Table of density of states near the Fermi level and substitution energy for point defects in crystals that contain antimony

Here are 14 point defects in crystals that contain antimony. The density of states near the Fermi level and substitution energy in each row come from PBEsol calculations run in Quantum ESPRESSO 7.5.

| crystal | crystal structure | defect | DOS within 0.4 eV of the Fermi level (states/eV per atom) | substitution energy (eV) |
|---|---|---|---|---|
| In2SbN | P-4m2 | S-doped, cell of 32 atoms | 0.37 | -1.69 |
| In4Sb3As | P3m1 | Al-doped, cell of 32 atoms | 0.05 | -0.19 |
| Cu4SbAs | P4mm | P-doped, cell of 24 atoms | 0.30 | 0.06 |
| In2SbAs | R3m | Te-doped, cell of 28 atoms | 0.12 | -0.12 |
| GaIn2SbAs2 | P3m1 | Hg-doped, cell of 24 atoms | 0.14 | 0.67 |
| Rb2SbCl6 | Fm-3m | S-doped, cell of 36 atoms | 0.20 | 1.70 |
| Na2Ti2Sb2O | I4/mmm | Mg-doped, cell of 35 atoms | 0.50 | 0.35 |
| CdSnSb2 | R3m | In-doped, cell of 28 atoms | 0.22 | -0.19 |
| GeSb2Te4 | R-3m | Br-doped, cell of 28 atoms | 0.45 | -0.29 |
| SnSb | rock salt | In-doped, cell of 32 atoms | 0.48 | 0.20 |
| Ga3SbAsP | P3m1 | Te-doped, cell of 24 atoms | 0.15 | 0.19 |
| ZnNiSb | half-Heusler | Au-doped, cell of 24 atoms | 0.34 | 0.51 |
| MnNiSb | half-Heusler | Pd-doped, cell of 24 atoms | 0.30 | -0.02 |
| SrAg4SbAs | R3m | Te-doped, cell of 28 atoms | 0.19 | -0.05 |

The density of states near the Fermi level ranges from 0.05 states/eV per atom for Al-doped In4Sb3As up to 0.50 states/eV per atom for Mg-doped Na2Ti2Sb2O. The density of states near the Fermi level and the substitution energy vary here without any clear connection. The 6 crystals that contain arsenic have a mean density of states near the Fermi level of 0.16 states/eV per atom. The others average 0.36 states/eV per atom.

Neutral defects only, with atoms exchanged with the pure elements.